## Table of distance to the site's neighbours and change in volume per atom for point defects in crystals that contain sulfur

The values in this table are calculated distance to the site's neighbours and change in volume per atom for 7 point defects in crystals that contain sulfur, obtained with PBEsol as implemented in the unnamed code.

```
crystal   crystal structure                      defect  mean distance to neighbours (Å)  change in volume (%)
Bi4SeS                P-3m1  Te-doped, cell of 36 atoms                             3.09                 1.019
CdS             zinc blende                      3.7% I                             2.94                 2.041
LuS               rock salt                    6.25% Cl                             2.79                 0.338
InAgS2                I-42d  Cd-doped, cell of 32 atoms                             2.51                -0.361
Cu3AsS4               I-42m  Sn-doped, cell of 32 atoms                             2.42                 1.385
V5S4                   I4/m   P-doped, cell of 27 atoms                             2.39                 0.195
Ni3Pb2S2               R-3m  Zn-doped, cell of 28 atoms                             2.25                 1.831
```

Within this table, the distance to the site's neighbours does not follow the change in volume per atom in any clear way. At 3.09 Å, the distance to the site's neighbours of Te-doped Bi4SeS is the largest in the table. The smallest is that of Zn-doped Ni3Pb2S2, at 2.25 Å.